**Results for films with (0001) faces that contain nitrogen: ionisation energy and electron affinity**

Each of the 7 films with (0001) faces that contain nitrogen in the table has its ionisation energy and electron affinity listed, as calculated with r2SCAN in VASP. The geometries were taken from an earlier relaxation with PBEsol.

| crystal | crystal structure | film | ionisation energy (eV) | electron affinity (eV) |
|---|---|---|---|---|
| Ge3N4(0001) | P6_3/m | 4.6 Å | 6.31 | 5.665 |
| Si3N4(0001) | P6_3/m | 7.3 Å | 6.01 | 3.644 |
| Sn3N4(0001) | P6_3/m | 8.6 Å | 5.95 | 5.603 |
| Si15Sb2N18(0001) | – | 7 Å, Sb at the surface | 5.44 | 3.663 |
| Ge15Sb2N18(0001) | – | 8 Å, Sb at the surface | 5.33 | 4.465 |
| Ba9GaIn2N9(0001) | – | 8 Å, In at the surface | 3.10 | 2.189 |
| Ba9Sc2GaN9(0001) | – | 8 Å, Sc at the surface | 2.41 | 1.805 |

In most pairs, the crystal with the larger electron affinity also has the higher ionisation energy. Compare Ge15Sb2N18(0001) with Si3N4(0001). With 4.465 eV, Ge15Sb2N18(0001) has a larger electron affinity than Si3N4(0001) (3.644 eV), and still its ionisation energy of 5.33 eV is lower than that of Si3N4(0001), which is 6.01 eV.